The table lists the mean nearest-neighbour distance and band gap of 15 crystals of two elements, which we calculate with PBE+D3(BJ)-ATM in the unnamed plane-wave code.

<table>
<tr><th>crystal</th><th>structure</th><th>mean nearest-neighbour distance (Å)</th><th>band gap (eV)</th></tr>
<tr><td>GeO2</td><td>rutile</td><td>1.895</td><td>1.38</td></tr>
<tr><td>GaN</td><td>P6_3/mmc</td><td>1.916</td><td>1.34</td></tr>
<tr><td>TiO2</td><td>rutile</td><td>1.952</td><td>1.87</td></tr>
<tr><td>WO2</td><td>P4_2/mnm</td><td>1.973</td><td>0.00</td></tr>
<tr><td>MoO2</td><td>rutile</td><td>2.002</td><td>0.00</td></tr>
<tr><td>TiN</td><td>rock salt</td><td>2.107</td><td>0.00</td></tr>
<tr><td>VS</td><td>NiAs type</td><td>2.357</td><td>0.00</td></tr>
<tr><td>VP</td><td>NiAs type</td><td>2.369</td><td>0.00</td></tr>
<tr><td>YbO</td><td>rock salt</td><td>2.387</td><td>0.00</td></tr>
<tr><td>La2O3</td><td>P-3m1</td><td>2.432</td><td>3.85</td></tr>
<tr><td>NbP</td><td>I4_1md</td><td>2.518</td><td>0.00</td></tr>
<tr><td>VSe</td><td>Cmcm</td><td>2.566</td><td>0.39</td></tr>
<tr><td>NbAs</td><td>I4_1md</td><td>2.606</td><td>0.00</td></tr>
<tr><td>LiAg3</td><td>P6_3/mmc</td><td>2.812</td><td>0.00</td></tr>
<tr><td>KCl</td><td>rock salt</td><td>3.138</td><td>5.22</td></tr>
</table>

The mean nearest-neighbour distance does not follow the band gap in any clear way across these crystals. The mean nearest-neighbour distance spans from 1.895 Å for GeO2 to 3.138 Å for KCl.

Calculated with PBE+D3(BJ)-ATM, band gaps usually fall short of the measured values.